# Mean nearest-neighbour distances of crystals of two elements

Listed here are 9 crystals of two elements with their mean nearest-neighbour distances, calculated with LDA in Quantum ESPRESSO. The mean atomic mass follows directly from the formula and was not calculated.

| crystal | mean nearest-neighbour distance (Å) | mean atomic mass (u) |
|---|---|---|
| CrN (I4/mmm) | 2.0043 | 33 |
| VSi (rock salt) | 2.3959 | 40 |
| Ni3C (Pnma) | 1.9010 | 47 |
| NbO (Pm-3m) | 2.0821 | 54 |
| PdS2 (Pa-3) | 2.1835 | 57 |
| TcSi (P2_13) | 2.3677 | 63 |
| FeAs (NiAs type) | 2.3745 | 65 |
| AlAg (P-3m1) | 2.6936 | 67 |
| AuPb2 (I4/mcm) | 2.9769 | 204 |

The mean nearest-neighbour distance is largest for AuPb2 and smallest for Ni3C. Crystals with a larger mean nearest-neighbour distance mostly have a higher mean atomic mass as well. VSi and PdS2 go against this tendency. The mean nearest-neighbour distance of VSi is larger (2.3959 Å against 2.1835 Å), yet its mean atomic mass is lower (40 u against 57 u).